## Electron affinity and minimum direct gap for a set of films that contain hafnium

The table below lists the electron affinity and minimum direct gap of 15 films that contain hafnium, which we calculate with PBEsol in GPAW 26.7.0. The calculations start from crystal structures relaxed with PBE.

| crystal | crystal structure | film | electron affinity (eV) | minimum direct gap (eV) |
|---|---|---|---|---|
| HfSiSe(100) | P4/nmm | 7.1 Å | 4.753 | 0.26 |
| HfC(110) | zinc blende | 7.1 Å | 3.062 | 0.36 |
| HfTiC2(10-10) | R-3m | 3.7 Å | 3.575 | 0.48 |
| HfSnS4(110) | Imma | 10.4 Å | 5.248 | 1.01 |
| HfSiC2(11-20) | P6_3mc | 6.6 Å | 2.848 | 1.12 |
| CaHfTeO2(100) | I4mm | 7.6 Å | 1.991 | 1.27 |
| Hf2Ge3O10(001) | – | 7 Å, Hf at the surface | 2.559 | 1.34 |
| MgHfN2(110) | I-42d | 8.6 Å | 2.676 | 1.36 |
| Hf2Sn3O10(110) | – | 7 Å, Hf at the surface | 4.439 | 1.65 |
| Zr2HfO6(010) | – | 8 Å, Hf at the surface | 1.850 | 2.15 |
| HfSnO4(110) | C2/m | 11.3 Å | 4.933 | 2.36 |
| ZrHfTi2O8(100) | I-4m2 | 6.8 Å | 4.243 | 3.15 |
| HfTiO4(100) | I-4m2 | 7.8 Å | 3.953 | 3.25 |
| HfO2(100) | P4_2/nmc | 9.0 Å | 1.956 | 3.29 |
| ZrHfO4(100) | I-4m2 | 4.0 Å | 2.974 | 4.67 |

We find no clear connection between the minimum direct gap and the electron affinity of these crystals. The minimum direct gap is largest for ZrHfO4(100), at 4.67 eV, and smallest for HfSiSe(100), at 0.26 eV.